### Work function and density of states near the Fermi level in films with (100) faces

For 7 films with (100) faces I give here the work function and density of states near the Fermi level. The values come from my own calculations with RPBE, run in PySCF. The structures used here had been relaxed beforehand with PBEsol, not with the method of the calculations themselves.

```json
[
  {"crystal": "TaMo2(100)", "crystal structure": "Fmmm", "film": "7.9 Å", "work function (eV)": 3.474, "DOS within 0.2 eV of the Fermi level (states/eV per atom)": 1.1},
  {"crystal": "In2WMoAs2(100)", "crystal structure": "C2/m", "film": "9.3 Å", "work function (eV)": 3.970, "DOS within 0.2 eV of the Fermi level (states/eV per atom)": 0.7},
  {"crystal": "MoAs2(100)", "crystal structure": "I4/mmm", "film": "6.7 Å", "work function (eV)": 4.308, "DOS within 0.2 eV of the Fermi level (states/eV per atom)": 0.6},
  {"crystal": "GaMoAs(100)", "crystal structure": "I4mm", "film": "4.9 Å", "work function (eV)": 4.452, "DOS within 0.2 eV of the Fermi level (states/eV per atom)": 0.5},
  {"crystal": "TaPt4Si2Ge(100)", "crystal structure": "–", "film": "7 Å, Ta at the surface", "work function (eV)": 4.250, "DOS within 0.2 eV of the Fermi level (states/eV per atom)": 0.4},
  {"crystal": "Pt2SiGe(100)", "crystal structure": "–", "film": "7 Å, Ge at the surface", "work function (eV)": 4.605, "DOS within 0.2 eV of the Fermi level (states/eV per atom)": 0.4},
  {"crystal": "Pt4Si2GeSn(100)", "crystal structure": "–", "film": "7 Å, Sn at the surface", "work function (eV)": 4.614, "DOS within 0.2 eV of the Fermi level (states/eV per atom)": 0.4}
]
```

I see a general tendency for the work function to be smaller in crystals whose density of states near the Fermi level is higher. GaMoAs(100) has a higher density of states near the Fermi level than TaPt4Si2Ge(100) (0.5 states/eV per atom against 0.4 states/eV per atom), yet its work function is larger: 4.452 eV against 4.250 eV. The work function ranges from 3.474 eV for TaMo2(100) to 4.614 eV for Pt4Si2GeSn(100). The 4 crystals that contain molybdenum have a mean work function of 4.051 eV. The others average 4.490 eV.